The product of resistivity and mean free path, phonon-limited resistivity at 300 K and lattice parameter b given here for 13 crystals of space group Immm came from r2SCAN calculations run in the unnamed code.

| crystal | resistivity × mean free path (×10⁻¹⁶ Ω m²) | resistivity from phonons at 300 K (μΩ cm) | b (Å) |
|---|---|---|---|
| Cu2Rh | 7.429 | 10 | 3.6341 |
| Cu2Ru | 5.783 | 13 | 3.7598 |
| Rh2Ru | 5.304 | 8 | 3.7896 |
| Ti3CN2 | 8.528 | 16 | 4.2548 |
| Ti2VC3 | 11.551 | 29 | 4.2632 |
| VMo3 | 7.883 | 5 | 4.3906 |
| TiMo3 | 8.647 | 9 | 4.4241 |
| HfTi2C3 | 25.365 | 15 | 4.4531 |
| WMo3 | 7.040 | 6 | 4.4642 |
| NbMo3 | 7.785 | 5 | 4.5020 |
| Hf3CN2 | 9.585 | 13 | 4.5563 |
| Nb2CoSi2 | 13.344 | 30 | 5.0233 |
| Zr2AlSi2 | 16.058 | 23 | 5.6050 |

The product of resistivity and mean free path was largest for HfTi2C3 and smallest for Rh2Ru, with values of 25.365 ×10⁻¹⁶ Ω m² and 5.304 ×10⁻¹⁶ Ω m². A higher phonon-limited resistivity at 300 K tended to go with a larger product of resistivity and mean free path in this table. Not every pair followed it. Cu2Ru had a higher phonon-limited resistivity at 300 K than VMo3 (13 μΩ cm against 5 μΩ cm), but a product of resistivity and mean free path of 5.783 ×10⁻¹⁶ Ω m², which was smaller than the 7.883 ×10⁻¹⁶ Ω m² of VMo3. The mean product of resistivity and mean free path was 13.757 ×10⁻¹⁶ Ω m² for the 4 crystals that contain carbon and 8.808 ×10⁻¹⁶ Ω m² for the rest.